This table gives calculated values, not measured ones: the Poisson's ratio, longitudinal speed of sound and volume per atom of 13 elemental crystals, obtained with AM05 in VASP 6.6.1.

| crystal | structure | Poisson's ratio | longitudinal speed of sound (km/s) | volume per atom (Å³) |
|---|---|---|---|---|
| Sr | hcp | 0.259 | 2.8 | 53.84 |
| Ca | fcc | 0.293 | 4.2 | 41.29 |
| Sn | I4/mmm | 0.388 | 3.1 | 26.11 |
| Ge | diamond | 0.211 | 5.0 | 23.23 |
| Ge | P4_32_12 | 0.183 | 4.5 | 20.67 |
| Si | diamond | 0.226 | 8.7 | 20.09 |
| Au | fcc | 0.431 | 3.3 | 16.91 |
| Ti | P6/mmm | 0.266 | 6.5 | 16.42 |
| Pt | fcc | 0.390 | 4.2 | 14.91 |
| Pd | fcc | 0.378 | 4.7 | 14.48 |
| Ru | hcp | 0.238 | 7.2 | 13.23 |
| Ni | fcc | 0.294 | 6.3 | 10.34 |
| C | diamond | 0.079 | 18.1 | 5.61 |

Of all entries, Sr reaches the largest volume per atom (53.84 Å³), while C shows the smallest (5.61 Å³). Where the longitudinal speed of sound is higher, the volume per atom is mostly smaller. The tendency does not hold between Si and Pd: the longitudinal speed of sound is 8.7 km/s for Si and 4.7 km/s for Pd, but the volume per atom is 20.09 Å³ for Si and 14.48 Å³ for Pd, so Si has the larger volume per atom.